### Calculated surface energy and band gap of films with (001) faces that contain fluorine

For 7 films with (001) faces that contain fluorine, we calculated the surface energy and band gap with PBE, using VASP. The results are collected in the table below.

```
crystal       crystal structure    film  surface energy (J/m²)  band gap (eV)
MgF2(001)                  Pa-3  10.0 Å                    0.8          5.397
KF(001)               rock salt  13.6 Å                    0.2          5.156
ZnF2(001)                rutile   7.9 Å                    0.6          3.486
HfNF(001)                   P-1  10.6 Å                    1.3          2.249
NaMnF4(001)              P2_1/c   5.6 Å                    0.2          2.216
Cs2AgF4(001)             I4/mmm  14.8 Å                    0.1          0.000
VF2(001)                 rutile   4.9 Å                    1.0          0.000
```

The surface energy ranges from 0.1 J/m² for Cs2AgF4(001) to 1.3 J/m² for HfNF(001). We find no clear relation between the band gap and the surface energy in this table. HfNF(001) and NaMnF4(001) have almost the same band gap (2.249 eV and 2.216 eV) but a clearly different surface energy: 1.3 J/m² against 0.2 J/m².